**Carbon-doped crystals: distance to the site's neighbours and change in volume per atom**

This table covers 9 carbon-doped crystals. For each crystal it gives distance to the site's neighbours and change in volume per atom. The values come from MACE-MPA-0 calculations run in MACE.

<table>
<tr><th>crystal</th><th>crystal structure</th><th>defect</th><th>mean distance to neighbours (Å)</th><th>change in volume (%)</th></tr>
<tr><td>SrN2</td><td>I4/mmm</td><td>C-doped, cell of 24 atoms</td><td>1.2059</td><td>0.76</td></tr>
<tr><td>ScAlGa2In2N6</td><td>Cm</td><td>C-doped, cell of 36 atoms</td><td>2.1156</td><td>0.55</td></tr>
<tr><td>SiGe2Sn</td><td>Pm</td><td>C-doped, cell of 24 atoms</td><td>2.1862</td><td>-4.06</td></tr>
<tr><td>YSc2In3N6</td><td>P3m1</td><td>C-doped, cell of 36 atoms</td><td>2.3564</td><td>0.43</td></tr>
<tr><td>ScAlN2</td><td>R-3m</td><td>C-doped, cell of 28 atoms</td><td>2.1609</td><td>1.16</td></tr>
<tr><td>Zr5HfN6</td><td>Pmmm</td><td>C-doped, cell of 24 atoms</td><td>2.2830</td><td>0.44</td></tr>
<tr><td>BN</td><td>zinc blende</td><td>C-doped, cell of 54 atoms</td><td>1.5661</td><td>0.68</td></tr>
<tr><td>Hf3Si3N8</td><td>R-3m</td><td>C-doped, cell of 28 atoms</td><td>2.0381</td><td>1.29</td></tr>
<tr><td>Zr4HfN5</td><td>I4/m</td><td>C-doped, cell of 40 atoms</td><td>2.2795</td><td>0.23</td></tr>
</table>

For C-doped Hf3Si3N8, the change in volume per atom is 1.29 %. No other crystal in the table reaches this value. At the other end, C-doped SiGe2Sn has the smallest change in volume per atom, -4.06 %. The change in volume per atom and the distance to the site's neighbours mostly move in opposite directions. Where the change in volume per atom is larger, the distance to the site's neighbours is usually smaller. C-doped YSc2In3N6 and C-doped SiGe2Sn are an example of an exception. Although the change in volume per atom of C-doped YSc2In3N6 is larger, at 0.43 % against -4.06 %, its distance to the site's neighbours is larger, at 2.3564 Å against 2.1862 Å.